For 7 films that contain mercury, the mean nearest-neighbour distance and minimum direct gap were calculated at the LDA level using Quantum ESPRESSO 7.5. The results are collected in the following table.

| crystal | crystal structure | film | mean nearest-neighbour distance (Å) | minimum direct gap (eV) |
|---|---|---|---|---|
| Zn3Hg3Cl2F10(100) | – | 10 Å, Cl at the surface | 2.10 | 0.433 |
| Hg3TeS2(11-20) | P3m1 | 8.5 Å | 2.51 | 0.590 |
| Zn3Hg2Te4Se(010) | Imm2 | 4.3 Å | 2.55 | 1.089 |
| CdHgSeS(11-20) | P3m1 | 8.4 Å | 2.49 | 1.166 |
| MgHgSe2(11-20) | P3m1 | 8.5 Å | 2.53 | 1.391 |
| ZnHgF4(100) | – | 10 Å, F at the surface | 2.05 | 1.565 |
| ZnHgTeSe(11-20) | R3m | 4.2 Å | 2.47 | 1.719 |

No clear trend connects the mean nearest-neighbour distance with the minimum direct gap for these crystals. The mean minimum direct gap is 1.341 eV over the 4 crystals that contain selenium and 0.863 eV over the rest. The mean nearest-neighbour distance hardly separates Hg3TeS2(11-20) (2.51 Å) from CdHgSeS(11-20) (2.49 Å). The minimum direct gap does: 0.590 eV against 1.166 eV. The minimum direct gap is largest for ZnHgTeSe(11-20) and smallest for Zn3Hg3Cl2F10(100), at 1.719 eV and 0.433 eV respectively.